## Computed work function and mean nearest-neighbour distance across films with (10-10) faces

Below are the work function and mean nearest-neighbour distance for 21 films with (10-10) faces, calculated with PBEsol as implemented in GPAW.

| crystal | crystal structure | film | work function (eV) | mean nearest-neighbour distance (Å) |
|---|---|---|---|---|
| Ru2B3(10-10) | P6_3/mmc | 10.0 Å | 5.1 | 2.004 |
| PdRh(10-10) | – | 9 Å, Rh at the surface | 5.4 | 2.650 |
| NbV3C2(10-10) | – | 10 Å, Nb at the surface | 3.5 | 2.010 |
| ScInN2(10-10) | R-3m | 4.7 Å | 3.7 | 2.094 |
| AuPt(10-10) | R-3m | 4.1 Å | 5.6 | 2.694 |
| Al2Cu(10-10) | CdI2 type | 4.9 Å | 4.4 | 2.433 |
| Zn3In2(10-10) | – | 11 Å, In at the surface | 3.7 | 2.586 |
| Al(10-10) | hcp | 12.3 Å | 4.1 | 2.798 |
| CuSn(10-10) | NiAs type | 7.1 Å | 4.2 | 2.538 |
| PtSn(10-10) | NiAs type | 14.3 Å | 4.4 | 2.700 |
| LuY(10-10) | R-3m | 4.0 Å | 3.1 | 3.280 |
| Ti(10-10) | – | 10 Å, Ti at the surface | 3.9 | 2.805 |
| AlCu(10-10) | R-3m | 4.8 Å | 4.5 | 2.468 |
| CuPt(10-10) | R-3m | 5.4 Å | 5.2 | 2.558 |
| PdTe(10-10) | NiAs type | 3.6 Å | 4.7 | 2.681 |
| AlCu2Sn(10-10) | – | 7 Å, Al at the surface | 4.3 | 2.476 |
| Ni3Te2S(10-10) | – | 10 Å, S at the surface | 5.3 | 2.508 |
| ScHf2C3(10-10) | P-3m1 | 11.3 Å | 4.0 | 2.198 |
| Y(10-10) | hcp | 9.3 Å | 3.4 | 3.414 |
| PtPb(10-10) | NiAs type | 14.9 Å | 4.1 | 2.759 |
| Mn3CrTe4(10-10) | P-3m1 | 10.7 Å | 4.6 | 2.733 |

Comparing the work function with the mean nearest-neighbour distance row by row, no consistent pattern shows up. The mean nearest-neighbour distance is largest for Y(10-10), at 3.414 Å, and smallest for Ru2B3(10-10), at 2.004 Å.